### Volume per atom, density and minimum direct gap across crystals that contain silicon

For 6 crystals that contain silicon, I give the volume per atom, density and minimum direct gap below. These are calculated values, obtained with LAK as implemented in VASP 6.6.1. The mean atomic mass is not a calculated result. It follows directly from the formula.

```
crystal           volume per atom (Å³)  density (g/cm³)  mean atomic mass (u)  minimum direct gap (eV)
ZrSiO4 (R-3m)                      9.6            5.262                    31                    2.008
OsSi (P2_13)                      13.7           13.249                   109                    0.798
Si2SnC (Fmm2)                     19.1            4.061                    47                    0.313
Si5Ge (P-3m1)                     20.9            2.821                    36                    1.602
SiGe2 (I4_1/amd)                  22.8            4.208                    58                    1.042
Si7Ge8Sn (P-4m2)                  23.1            4.033                    56                    0.844
```

Where the volume per atom is larger, the density is usually lower. OsSi and ZrSiO4 do not fit the tendency. With 13.7 Å³ against 9.6 Å³, OsSi has the larger volume per atom, while its density of 13.249 g/cm³ is higher than the 5.262 g/cm³ of ZrSiO4. The mean atomic mass explains the result. For OsSi it is 109 u, for ZrSiO4 31 u, and this heavier mass outweighs the larger volume per atom of OsSi, making OsSi the denser of the two.